Distance to the site's neighbours, change in volume per atom and substitution energy calculated for point defects in crystals that contain sulfur

Calculated values of the distance to the site's neighbours, change in volume per atom and substitution energy are reported for 9 point defects in crystals that contain sulfur. SevenNet was used throughout, with SevenNet-0+D3(BJ) as the method.

| crystal | crystal structure | defect | mean distance to neighbours (Å) | change in volume (%) | substitution energy (eV) |
|---|---|---|---|---|---|
| In4TeSe2S | P3m1 | Al-doped, cell of 32 atoms | 2.5226 | -1.25 | -0.31 |
| SnS2 | CdI2 type | Ga-doped, cell of 27 atoms | 2.4970 | -1.14 | 0.17 |
| WMoTe2S2 | P3m1 | Bi-doped, cell of 36 atoms | 2.7804 | 0.41 | 0.76 |
| Sb4Se3S3 | Pm | As-doped, cell of 40 atoms | 2.7249 | 0.66 | 1.09 |
| HfS2 | CdI2 type | Te-doped, cell of 27 atoms | 2.8550 | 2.34 | 1.22 |
| CuInS2 | I-42d | Ag-doped, cell of 32 atoms | 2.4846 | -0.22 | 1.61 |
| ZrSnS4 | P2/m | P-doped, cell of 24 atoms | 2.4865 | -1.20 | 1.65 |
| W4Se5S3 | Cm | Bi-doped, cell of 24 atoms | 2.7385 | 3.16 | 2.03 |
| SiS2 | P2_1/c | Bi-doped, cell of 36 atoms | 2.6625 | 3.58 | 2.05 |

Among the crystals considered, Bi-doped SiS2 has the largest change in volume per atom, at 3.58 %, while the smallest change in volume per atom, -1.25 %, is obtained for Al-doped In4TeSe2S. Crystals with a higher substitution energy tend to have a larger change in volume per atom as well. A deviation is observed for P-doped ZrSnS4 compared with Bi-doped WMoTe2S2. Its substitution energy is higher (1.65 eV against 0.76 eV), but its change in volume per atom (-1.20 %) is smaller than that of Bi-doped WMoTe2S2 (0.41 %). The energies reported for the defects, which are all neutral, correspond to the exchange of atoms with the pure elements.